## Calculated effective electron mass and volume per atom of crystals that contain germanium

For 18 crystals that contain germanium, the effective electron mass and volume per atom given here were calculated with PBEsol, using VASP 6.6.1.

```
crystal,electron mass (mₑ),volume per atom (Å³)
Li2MgGeO4 (C2/m),0.4,8.8
HfTiSiGeO8 (Imm2),0.6,10.0
Hf2GeO6 (Immm),0.5,10.1
ZrZn2GeO6 (R3),0.3,10.6
Si8GeSnC10 (Pm),0.3,11.0
ZrSi3Ge2N8 (Pm),0.5,12.1
Si3GeSn2N8 (Cc),0.4,12.7
CdGe2SnO7 (C2),0.2,13.0
HfGeO3 (R3m),0.6,13.8
Ti4Ni4Si3Ge (P-43m),0.8,14.1
Ag2GeO2 (C2/c),0.9,15.0
Ti2NiPtGe2 (P-4m2),0.9,16.0
WGe3Pb3O12 (R3),2.4,17.1
BeGeAsP (I2_12_12_1),0.3,18.4
Si3GeP4SeO (P1),0.3,19.7
SiGeSn2O8 (P3),0.5,19.8
GeSnO4 (P321),0.4,20.4
Mg2Ge2SbAs3 (C2),0.1,26.1
```

For the crystals listed, the effective electron mass and the volume per atom appear to be unrelated in any clear way. Mg2Ge2SbAs3 shows the largest volume per atom in the table (26.1 Å³), while the smallest belongs to Li2MgGeO4 (8.8 Å³).